# Notes on crystals that contain tellurium: effective hole mass, effective electron mass and band gap

Calculations with PBE in GPAW with local orbitals give the effective hole mass, effective electron mass and band gap of 9 crystals that contain tellurium. The table collects the results. The structures used here come from an earlier relaxation with PBEsol. One column differs in kind. The mean atomic mass follows from the formula and is not a calculated result.

| crystal | structure | mean atomic mass (u) | hole mass (mₑ) | electron mass (mₑ) | band gap (eV) |
|---|---|---|---|---|---|
| Mg3Zn2CdTe6 | P3m1 | 90.14 | 0.35 | 0.12 | 1.2 |
| Zn4TeSe3 | Cm | 78.25 | 0.26 | 0.10 | 1.0 |
| Li2Te | antifluorite | 47.16 | 0.46 | 0.26 | 3.3 |
| ZnCdTe2 | P3m1 | 108.25 | 0.21 | 0.08 | 0.8 |
| ZnBeCdTe3 | Cc | 94.93 | 0.24 | 0.12 | 1.6 |
| Zn3Be2CdTe6 | P1 | 91.01 | 0.25 | 0.13 | 1.8 |
| BeTe | zinc blende | 68.31 | 0.27 | 0.29 | 3.0 |
| NaBiTe2 | R3m | 121.79 | 0.29 | 0.36 | 0.9 |
| ZnBe2Cd3Te6 | P1 | 98.85 | 0.24 | 0.12 | 1.4 |

Among these crystals, the band gap of Li2Te is largest, namely 3.3 eV. That of ZnCdTe2 is smallest, namely 0.8 eV. An inverse trend is visible. Crystals with a higher mean atomic mass mostly show a smaller band gap. ZnBeCdTe3 is an exception. Its mean atomic mass is higher than that of Zn4TeSe3 (94.93 u against 78.25 u). Yet its band gap, 1.6 eV, is larger than that of Zn4TeSe3, 1.0 eV.